Density of states near the Fermi level and work function of films with (11-20) faces that contain nitrogen

Table of density of states near the Fermi level and work function, calculated with r2SCAN+rVV10 in VASP, covering 9 films with (11-20) faces that contain nitrogen. These calculations use geometries relaxed earlier with PBEsol.

| crystal | crystal structure | film | DOS within 0.2 eV of the Fermi level (states/eV per atom) | work function (eV) |
|---|---|---|---|---|
| NbN(11-20) | WC type | 8.8 Å | 0.531 | 4.2 |
| ZrWN2(11-20) | P-6m2 | 3.6 Å | 0.456 | 3.0 |
| RuMoN2(11-20) | P6_3/mmc | 7.1 Å | 0.523 | 4.7 |
| W2MoN3(11-20) | P-6m2 | 7.1 Å | 0.496 | 4.6 |
| Zr2Hf2C3N(11-20) | R-3m | 4.9 Å | 0.415 | 3.5 |
| WMoN2(11-20) | P-6m2 | 7.1 Å | 0.540 | 4.5 |
| CrMoCN(11-20) | P3m1 | 8.3 Å | 0.487 | 4.2 |
| Ca2N(11-20) | R-3m | 8.9 Å | 0.321 | 2.4 |
| VWCN(11-20) | R3m | 9.0 Å | 0.530 | 4.5 |

WMoN2(11-20) has the highest density of states near the Fermi level, at 0.540 states/eV per atom. Ca2N(11-20) has the lowest, at 0.321 states/eV per atom. There is a general tendency here for a higher density of states near the Fermi level to go with a larger work function.

Compare NbN(11-20) with W2MoN3(11-20): NbN(11-20) has the higher density of states near the Fermi level (0.531 states/eV per atom against 0.496 states/eV per atom) but the smaller work function (4.2 eV against 4.6 eV). For the 4 entries that contain molybdenum, the mean density of states near the Fermi level comes to 0.512 states/eV per atom, against 0.451 states/eV per atom for the others.